**Net spin moment per atom and mean nearest-neighbour distance for crystals that contain yttrium**

We calculated net spin moment per atom and mean nearest-neighbour distance for 14 crystals that contain yttrium. The method was PBEsol. The program was VASP. The results are listed below.

| crystal | structure | net moment per atom (μB) | mean nearest-neighbour distance (Å) |
|---|---|---|---|
| SmY | NiAs type | 3.32 | 3.5599 |
| GdYGe2 | Amm2 | 1.79 | 2.8022 |
| Y2Mn2AlSb | Amm2 | 0.91 | 2.7356 |
| ErYCu2 | Heusler | 0.62 | 2.9559 |
| YMnSi | P4/nmm | 0.61 | 2.5642 |
| YInFe2O6 | R32 | 0.55 | 1.9736 |
| Y2Mn2O7 | Fd-3m | 0.55 | 1.9672 |
| NaY2FeO6 | R-3 | 0.30 | 1.9590 |
| YCo2Pb2 | I4/mmm | 0.25 | 2.6835 |
| ErY3Ni4Sb4 | P-43m | 0.23 | 2.7146 |
| CaY2FeO6 | R-3 | 0.20 | 1.9935 |
| Y2AlNiO6 | R-3 | 0.10 | 1.9558 |
| Y5Mo2O12 | C2/m | 0.05 | 2.1001 |
| Y2CoNiO6 | P4mm | 0.04 | 1.9490 |

The net spin moment per atom ranges from 0.04 μB for Y2CoNiO6 to 3.32 μB for SmY. The net spin moments per atom mostly follow the mean nearest-neighbour distances. A crystal with a larger mean nearest-neighbour distance usually has a larger net spin moment per atom. Compare Y5Mo2O12 with NaY2FeO6. The mean nearest-neighbour distance of Y5Mo2O12, 2.1001 Å, is larger than the 1.9590 Å of NaY2FeO6. The net spin moment per atom of Y5Mo2O12, 0.05 μB, is smaller than the 0.30 μB of NaY2FeO6. This goes against the tendency. ErY3Ni4Sb4 and YInFe2O6 are a further exception. ErY3Ni4Sb4 has the larger mean nearest-neighbour distance, at 2.7146 Å against 1.9736 Å. Its net spin moment per atom is still smaller, at 0.23 μB against 0.55 μB.